Table of substitution energy, distance to the site's neighbours and change in volume per atom for point defects in crystals that contain aluminium

The table below lists substitution energy, distance to the site's neighbours and change in volume per atom for 10 point defects in crystals that contain aluminium, calculated with PBE in Quantum ESPRESSO 7.5.

| crystal | crystal structure | defect | substitution energy (eV) | mean distance to neighbours (Å) | change in volume (%) |
|---|---|---|---|---|---|
| ZrAl | WC type | W-doped, cell of 36 atoms | 0.68 | 2.9504 | -1.150 |
| AlPtMo6 | Pm-3 | Si-doped, cell of 32 atoms | -0.35 | 2.7528 | -0.434 |
| Al2Pt | antifluorite | Ga-doped, cell of 24 atoms | 0.45 | 2.5952 | 0.107 |
| ScAl2InO6 | R3 | W-doped, cell of 40 atoms | 7.19 | 2.1203 | 0.720 |
| Al2GaInO6 | R3 | Ge-doped, cell of 40 atoms | 5.23 | 1.9684 | 1.992 |
| Mn4Al11 | P-1 | Mo-doped, cell of 30 atoms | 0.23 | 2.6773 | 2.205 |
| MgHfAl2O6 | Imm2 | Bi-doped, cell of 40 atoms | 5.85 | 2.4776 | 2.976 |
| Al2GaN3 | Cmc2_1 | Hg-doped, cell of 24 atoms | 5.23 | 2.2133 | 3.556 |
| AlGaO3 | R-3 | Sn-doped, cell of 40 atoms | 6.18 | 2.1388 | 4.142 |
| ScAlN2 | C2/m | Pb-doped, cell of 24 atoms | 6.15 | 2.3902 | 7.850 |

In most pairs of crystals, the one with the larger distance to the site's neighbours has the lower substitution energy. The tendency does not hold for Pb-doped ScAlN2 and Ge-doped Al2GaInO6. With distance to the site's neighbours values of 2.3902 Å and 1.9684 Å, the substitution energy of Pb-doped ScAlN2 is higher: 6.15 eV against 5.23 eV.

The defects are neutral. Their energies are for atoms exchanged with the pure elements.